The table below lists the density and band gap of 6 crystals of space group R-3m, all calculated with LDA in VASP.

| crystal | density (g/cm³) | band gap (eV) |
|---|---|---|
| CaMg | 1.79 | 0.00 |
| B | 2.57 | 1.38 |
| Ca2AsI | 4.10 | 1.20 |
| MnO | 5.96 | 0.49 |
| Sn | 6.64 | 0.00 |
| MgIn2N2 | 6.71 | 0.47 |

Within this table, knowing the band gap doesn't help much in guessing the density.